### Calculated defect formation energy and maximum shift of a host atom of oxygen interstitials

The following table contains the defect formation energy and maximum shift of a host atom of 12 oxygen interstitials. None of the values are measured. They were obtained from calculations with MACE-MPA-0+D3(BJ) in MACE.

```
crystal      crystal structure                                                                      defect  defect formation energy (eV)  max. shift of a host atom (Å)
Mg4SiGeO8                 P3m1                                            O interstitial, cell of 29 atoms                           1.6                            0.9
SiC                     P6_3mc                                            O interstitial, cell of 49 atoms                           1.9                            0.5
ZrTiO4                  I4_1/a                                            O interstitial, cell of 25 atoms                           1.6                            0.6
GaP                zinc blende                                            O interstitial, cell of 33 atoms                          −1.2                            0.5
CdH2O2                   P-3m1  O interstitial, −1.6% biaxial strain in the (0001) plane, cell of 46 atoms                           0.7                            1.1
ThSiO4                I4_1/amd                                            O interstitial, cell of 37 atoms                           1.5                            0.5
Hg2GeO4                   Fddd                                            O interstitial, cell of 29 atoms                           1.4                            0.6
Mg2Zn3CdTe6               P3m1                                            O interstitial, cell of 37 atoms                          −2.4                            0.7
Sc3AlN4                  Pm-3m                                            O interstitial, cell of 33 atoms                           0.4                            0.6
Y2TaNbO8                    C2                                            O interstitial, cell of 25 atoms                           1.3                            0.6
MgSb2O6               P4_2/mnm                                            O interstitial, cell of 37 atoms                           2.2                            0.7
Si2GeSnO8                 Cmm2                                            O interstitial, cell of 25 atoms                           3.0                            0.6
```

Sorting the crystals by defect formation energy reveals no consistent pattern in their maximum shift of a host atom. The defect formation energy ranges from −2.4 eV for the O interstitial in Mg2Zn3CdTe6 to 3.0 eV for the O interstitial in Si2GeSnO8.